Calculations with Tersoff in LAMMPS 22 Jul 2025 gave the outward shift of the neighbours and maximum shift of a host atom of 8 point defects in crystals that contain carbon, which are collected in the table.

| crystal | crystal structure | defect | mean outward shift of neighbours (Å) | max. shift of a host atom (Å) |
|---|---|---|---|---|
| Si3C | Pm | Si vacancy (site 2 of 9), cell of 23 atoms | -0.4 | 0.9 |
| Si5C | I-4m2 | Si vacancy (site 1 of 3), cell of 29 atoms | -0.4 | 0.5 |
| Si7C | Cm | C-on-Si antisite (site 6 of 7), cell of 32 atoms | 0.0 | 0.5 |
| SiC | wurtzite | Si-on-C antisite, −0.75% biaxial strain in the (0001) plane, cell of 36 atoms | 0.1 | 0.2 |
| Si5C3 | P3m1 | Si-on-C antisite (site 2 of 3), cell of 32 atoms | 0.2 | 0.4 |
| SiC2 | P3m1 | C vacancy (site 1 of 4), −1.2% biaxial strain in the (0001) plane, cell of 23 atoms | 0.3 | 0.3 |
| Si11C | Pm | Si vacancy (site 8 of 11), cell of 23 atoms | 0.3 | 0.5 |
| Si3C5 | P-43m | C vacancy (next to 4 C), cell of 31 atoms | 0.6 | 0.6 |

A plot of the maximum shift of a host atom against the outward shift of the neighbours for these crystals would show no clear trend.